The defect formation energy and gap between filled and empty levels of 6 point defects in crystals that contain barium were computed with r2SCAN. GPAW 26.7.0 was used for all runs, and the table shows the results.

| crystal | crystal structure | defect | defect formation energy (eV) | gap between filled and empty levels (eV) |
|---|---|---|---|---|
| BaSr3F8 | Pm-3m | Ba interstitial, cell of 25 atoms | 4.8 | 0.441 |
| Ba2ZrTiO6 | Fm-3m | Ti-on-Zr antisite, cell of 40 atoms | 1.1 | 2.843 |
| BaTiO3 | Pm | Ti vacancy, cell of 29 atoms | 15.5 | 0.000 |
| Ba3HfSn2O9 | P4/mmm | O vacancy (site 4 of 4), cell of 29 atoms | 4.7 | 0.076 |
| BaTiSi3O9 | P-6c2 | Ti-on-Si antisite, cell of 28 atoms | -0.2 | 3.725 |
| BaSrZrGeO6 | F-43m | Sr-on-Ba antisite, cell of 40 atoms | -0.3 | 4.651 |

In general, a higher defect formation energy goes with a smaller gap between filled and empty levels. An exception to the trend: the Ba interstitial in BaSr3F8 has a higher defect formation energy than the O vacancy in Ba3HfSn2O9 (4.8 eV against 4.7 eV), but a larger gap between filled and empty levels (0.441 eV against 0.076 eV).

We consider neutral defects only. Their energies assume that atoms are exchanged with the pure elements.